Crystals of space group C2/c: volume per atom and density

The table lists the volume per atom and density of 10 crystals of space group C2/c. The values were calculated with PBE in the unnamed code. The mean atomic mass was not computed in the calculations. It is derived from the formula.

```json
[
  {"crystal": "Ga", "mean atomic mass (u)": 69.72, "volume per atom (Å³)": 19.2, "density (g/cm³)": 6.03},
  {"crystal": "AlRu", "mean atomic mass (u)": 64.03, "volume per atom (Å³)": 13.6, "density (g/cm³)": 7.84},
  {"crystal": "Al", "mean atomic mass (u)": 26.98, "volume per atom (Å³)": 16.9, "density (g/cm³)": 2.65},
  {"crystal": "Na", "mean atomic mass (u)": 22.99, "volume per atom (Å³)": 38.0, "density (g/cm³)": 1.00},
  {"crystal": "Ta", "mean atomic mass (u)": 180.95, "volume per atom (Å³)": 18.7, "density (g/cm³)": 16.10},
  {"crystal": "CdS2", "mean atomic mass (u)": 58.84, "volume per atom (Å³)": 23.6, "density (g/cm³)": 4.14},
  {"crystal": "Se", "mean atomic mass (u)": 78.97, "volume per atom (Å³)": 29.2, "density (g/cm³)": 4.49},
  {"crystal": "B2As", "mean atomic mass (u)": 32.18, "volume per atom (Å³)": 11.7, "density (g/cm³)": 4.57},
  {"crystal": "Si", "mean atomic mass (u)": 28.09, "volume per atom (Å³)": 15.9, "density (g/cm³)": 2.94},
  {"crystal": "As", "mean atomic mass (u)": 74.92, "volume per atom (Å³)": 22.6, "density (g/cm³)": 5.52}
]
```

The mean atomic mass and the density tend to rise together. A higher mean atomic mass usually goes with a higher density. Compare Se and AlRu. The mean atomic mass is 78.97 u for Se and 64.03 u for AlRu. The density is 4.49 g/cm³ for Se and 7.84 g/cm³ for AlRu. So Se has the higher mean atomic mass but the lower density. Although its atoms are heavier, Se is less dense than AlRu. Its atoms take up more room, 29.2 Å³ per atom against 13.6 Å³. Since density is mean atomic mass over volume per atom, this explains the difference.

The volumes from PBE tend to be slightly larger than measured ones, and the densities slightly lower.